Table of mean nearest-neighbour distance and ionisation energy for single layers

Below are 19 single layers. For each, the mean nearest-neighbour distance and ionisation energy were calculated. The calculations used RPBE in GPAW.

| crystal | mean nearest-neighbour distance (Å) | ionisation energy (eV) |
|---|---|---|
| MnBi2Te4 | 3.03 | 4.8 |
| BiSbSe3 | 2.90 | 5.7 |
| MnBi2Se4 | 2.83 | 5.2 |
| HfTeSe | 2.78 | 4.7 |
| WTe2 | 2.75 | 4.6 |
| MoTe2 | 2.75 | 4.8 |
| VTe2 | 2.74 | 5.1 |
| ZrSeS | 2.63 | 5.9 |
| WTeSe | 2.63 | 4.7 |
| BiClO | 2.61 | 7.6 |
| YClO | 2.53 | 7.5 |
| GaS | 2.39 | 6.2 |
| GaClO | 2.34 | 8.0 |
| BSb | 2.16 | 4.4 |
| Al2PN | 1.94 | 4.6 |
| Al4PN3 | 1.89 | 4.8 |
| BP | 1.87 | 5.1 |
| AlN | 1.82 | 5.2 |
| BN | 1.46 | 5.7 |

Sorting by the mean nearest-neighbour distance does not sort the ionisation energy in any clear way. With 2.63 Å and 2.61 Å, the mean nearest-neighbour distance of WTeSe and BiClO is nearly the same. The ionisation energy of WTeSe is 4.7 eV, that of BiClO is 7.6 eV.